Here are c-axis Drude plasma energy, formation energy and lattice parameter a for 8 crystals of space group P-6 that contain nitrogen. None of these are measured. They were calculated with r2SCAN in the unnamed code. Mean atomic mass comes from the formula alone. No calculation is needed.

| crystal | c-axis Drude plasma energy (eV) | formation energy (eV/atom) | mean atomic mass (u) | a (Å) |
|---|---|---|---|---|
| Ta2WN3 | 3.90 | -0.888 | 98 | 5.17 |
| Ta2MoN3 | 3.89 | -0.951 | 83 | 5.18 |
| Ta2VN3 | 2.74 | -1.244 | 76 | 5.10 |
| TaNbVN3 | 2.55 | -1.246 | 61 | 5.11 |
| HfTaVN3 | 3.69 | -1.271 | 75 | 5.15 |
| ZrTaVN3 | 3.68 | -1.282 | 61 | 5.17 |
| TiTaVN3 | 3.97 | -1.336 | 54 | 5.05 |
| Ta2NbN3 | 3.18 | -1.350 | 83 | 5.21 |

The c-axis Drude plasma energy ranges from 2.55 eV for TaNbVN3 to 3.97 eV for TiTaVN3. Is formation energy related to c-axis Drude plasma energy in this table? Not in any clear way. Now a series with one element going down a group: TiTaVN3 3.97 eV, ZrTaVN3 3.68 eV, HfTaVN3 3.69 eV. The c-axis Drude plasma energy does not change in one direction.